### Films that contain nitrogen: calculated surface energy and mean nearest-neighbour distance

Calculations with MACE-MPA-0+D3(BJ) in MACE provided the surface energy and mean nearest-neighbour distance of 14 films that contain nitrogen, which are listed in the table below.

| crystal | crystal structure | film | surface energy (J/m²) | mean nearest-neighbour distance (Å) |
|---|---|---|---|---|
| CsCSN(100) | Pnma | 7.9 Å | 0.3 | 1.769 |
| In2PN(11-20) | P3m1 | 3.9 Å | 0.7 | 2.193 |
| Al3P2N(11-20) | P3m1 | 3.6 Å | 0.7 | 2.076 |
| Ga2PN(100) | Pmn2_1 | 7.0 Å | 0.8 | 1.996 |
| CdSiN2(11-20) | R3m | 7.9 Å | 0.8 | 1.834 |
| TiSiN2O(010) | Cc | 5.8 Å | 1.6 | 1.685 |
| CaLi4N2(110) | I4_1/amd | 5.3 Å | 1.6 | 1.987 |
| LuSc2N3(010) | Immm | 6.9 Å | 1.8 | 2.217 |
| GaN(10-10) | wurtzite | 11.0 Å | 1.9 | 1.897 |
| MgTiN2(001) | Pnma | 3.6 Å | 1.9 | 1.906 |
| ScAl2Ga3N6(10-10) | P31m | 14.5 Å | 2.2 | 1.897 |
| GaAlN2(11-20) | P3m1 | 7.8 Å | 2.3 | 1.870 |
| ScInN2(11-20) | R-3m | 8.2 Å | 2.3 | 2.191 |
| YScAl2N4(11-20) | R-3m | 4.7 Å | 2.8 | 2.060 |

Here the mean nearest-neighbour distance varies without clear regard to the surface energy. With 2.217 Å, the mean nearest-neighbour distance of LuSc2N3(010) is the largest in the table. That of TiSiN2O(010), 1.685 Å, is the smallest.